Each row is one of 15 crystals that contain zinc, with its calculated density, effective hole mass and mean nearest-neighbour distance. The method was PBEsol, and the program was GPAW 26.7.0.

| crystal | structure | density (g/cm³) | hole mass (mₑ) | mean nearest-neighbour distance (Å) |
|---|---|---|---|---|
| ZnCdTeSe | Pmm2 | 5.738 | 0.15 | 2.559 |
| ZnPbSeS | Pmm2 | 5.777 | 0.53 | 2.502 |
| Zn3TeSe2 | P6_3mc | 5.521 | 0.23 | 2.469 |
| Zn3Te2S | C222 | 5.426 | 0.22 | 2.448 |
| Zn2Sn2AsP3 | C2 | 4.856 | 0.14 | 2.410 |
| ZnIn2S4 | Ama2 | 4.298 | 0.53 | 2.389 |
| ZnHgS2 | P-4m2 | 6.177 | 0.17 | 2.388 |
| ZnBe3Cd2Te3Se3 | P31m | 5.415 | 0.30 | 2.365 |
| ZrZnCu2Se3S | P1 | 5.290 | 0.57 | 2.341 |
| Zn5CdS6 | P3m1 | 4.357 | 0.54 | 2.334 |
| Mg3ZnCd4O8 | P1 | 5.386 | 0.53 | 2.025 |
| NbZn2BiN4 | Pm | 7.767 | 0.67 | 1.996 |
| MgZnO2 | P6_3mc | 4.256 | 0.74 | 1.972 |
| MgZn2O3 | P3m1 | 4.749 | 0.71 | 1.969 |
| MgZnGe2O4 | Pm | 4.508 | 4.44 | 1.917 |

Where the effective hole mass is larger, the mean nearest-neighbour distance is mostly smaller. ZnPbSeS breaks the tendency. With 0.53 mₑ, its effective hole mass is larger than the 0.17 mₑ of ZnHgS2. Its mean nearest-neighbour distance of 2.502 Å is larger than the 2.388 Å of ZnHgS2. MgZnGe2O4 has the largest effective hole mass in the table, 4.44 mₑ. Zn2Sn2AsP3 has the smallest effective hole mass, 0.14 mₑ.